**Results for crystals with the zinc-blende structure: formation energy, maximum zone-centre phonon frequency without LO shift and heat capacity at 300 K**

For this table we calculated the formation energy, maximum zone-centre phonon frequency without LO shift and heat capacity at 300 K of 11 crystals with the zinc-blende structure, using PBEsol as implemented in VASP.

| crystal | formation energy (eV/atom) | max. phonon at Γ, no LO shift (cm⁻¹) | isobaric heat capacity at 300 K (J/(K·mol of atoms)) |
|---|---|---|---|
| BeSe | -0.801 | 509 | 19.77 |
| AlSb | -0.111 | 312 | 22.82 |
| ZnS | -0.815 | 280 | 22.58 |
| GaSb | -0.119 | 220 | 23.90 |
| ZnO | -1.482 | 385 | 20.12 |
| LiI | -1.366 | 270 | 23.41 |
| ZnSe | -0.666 | 210 | 23.77 |
| BeS | -1.100 | 576 | 18.07 |
| InP | -0.204 | 295 | 22.66 |
| GeSn | 0.030 | 228 | 23.82 |
| TaC | -0.056 | 636 | 18.47 |

As a rule of thumb for this set, the higher the heat capacity at 300 K, the lower the maximum zone-centre phonon frequency without LO shift, with some exceptions. The trend does not hold for AlSb and ZnS. AlSb has a higher heat capacity at 300 K than ZnS (22.82 J/(K·mol of atoms) and 22.58 J/(K·mol of atoms)). Its maximum zone-centre phonon frequency without LO shift of 312 cm⁻¹ is still higher than the 280 cm⁻¹ of ZnS.